Table of lattice parameter c and formation energy for crystals of space group I4/mmm that contain germanium

This table holds the lattice parameter c and formation energy of 12 crystals of space group I4/mmm that contain germanium. The numbers come from LDA calculations run in GPAW.

| crystal | c (Å) | formation energy (eV/atom) |
|---|---|---|
| SiGe2 | 9.87 | 0.37 |
| WGe2 | 8.14 | -0.04 |
| VGe2 | 8.11 | -0.22 |
| MoGe2 | 8.13 | -0.25 |
| SrAg2Ge2 | 10.53 | -0.41 |
| CaCu2Ge2 | 10.00 | -0.44 |
| CeCu2Ge2 | 9.91 | -0.52 |
| YCu2Ge2 | 10.09 | -0.58 |
| LaCu2Ge2 | 9.97 | -0.60 |
| SrPd2Ge2 | 10.15 | -0.76 |
| LaRh2Ge2 | 10.48 | -0.93 |
| YRh2Ge2 | 10.18 | -0.94 |

As a rule, a higher formation energy comes with a smaller lattice parameter c. There may be exceptions. Not all crystals follow it. SrAg2Ge2 has a higher formation energy than LaCu2Ge2, -0.41 eV/atom versus -0.60 eV/atom. Its lattice parameter c, however, is larger: 10.53 Å versus 9.97 Å. SiGe2 has the highest formation energy in the table, with 0.37 eV/atom. YRh2Ge2 has the lowest formation energy, with -0.94 eV/atom.